For 10 crystals that contain tin, the elastic constant C44 and Young's modulus were calculated with PET-OMat-S, using UPET 0.3.1. The values are collected below.

| crystal | structure | C44 (GPa) | Young's modulus (GPa) |
|---|---|---|---|
| NiAuSn2 | P3m1 | 40.93 | 80 |
| InCu2Sn | P-6m2 | 35.03 | 57 |
| Ca2SnPb3Sb2 | P-4m2 | 15.62 | 30 |
| CaHgSn2 | P4/mmm | 9.75 | 40 |
| Mg3Sn | Cu3Au type | 20.09 | 49 |
| PtSnPb4C4 | P3m1 | 3.11 | 53 |
| SiSn | zinc blende | 45.38 | 89 |
| ZrHfSn | P-62m | 65.22 | 131 |
| Si14SnPb | P-42m | 58.18 | 118 |
| Ti6GaSn | P-6m2 | 46.01 | 75 |

The elastic constant C44 and the Young's modulus tend to go together. A higher elastic constant C44 usually comes with a higher Young's modulus. Compare Ca2SnPb3Sb2 and PtSnPb4C4: the elastic constant C44 is 15.62 GPa for Ca2SnPb3Sb2 and 3.11 GPa for PtSnPb4C4, while the Young's modulus is 30 GPa and 53 GPa. So here the higher elastic constant C44 goes with the lower Young's modulus. The elastic constant C44 is highest for ZrHfSn (65.22 GPa) and lowest for PtSnPb4C4 (3.11 GPa).